The following table summarizes the band gaps of 10 crystals that contain gallium, as calculated with VASP at the mBJ level. The crystal structures had been relaxed beforehand with PBEsol. The mean atomic mass in the table is not a result of the calculations but follows directly from the chemical formula.

| crystal | mean atomic mass (u) | band gap (eV) |
|---|---|---|
| GaAgHg2O4 (P2/m) | 80.35 | 0.55 |
| GaInCu2O4 (P-3m1) | 46.95 | 0.83 |
| GaIn3N4 (P-43m) | 58.78 | 1.03 |
| Al5GaSb5As (Pm) | 74.03 | 1.07 |
| GaIn2AsP2 (I-4m2) | 72.71 | 1.42 |
| Ga2AsP (P-4m2) | 61.34 | 1.97 |
| AlGa3In2N6 (Cm) | 45.82 | 2.12 |
| Ga5InN6 (Cm) | 45.62 | 2.44 |
| Mg3GaInO6 (R3m) | 32.13 | 4.14 |
| GaPN2O (Cm) | 28.94 | 4.77 |

Among the crystals considered, GaPN2O has the largest band gap, at 4.77 eV, while the smallest band gap, 0.55 eV, is obtained for GaAgHg2O4. In most cases, the mean atomic mass is lower where the band gap is larger. An exception is found for GaIn2AsP2 and GaInCu2O4. The band gap of GaIn2AsP2 is larger (1.42 eV against 0.83 eV), yet its mean atomic mass is higher (72.71 u against 46.95 u). It should be kept in mind that such calculations give no indication of whether every one of these crystals can be synthesized. Some are known only on paper.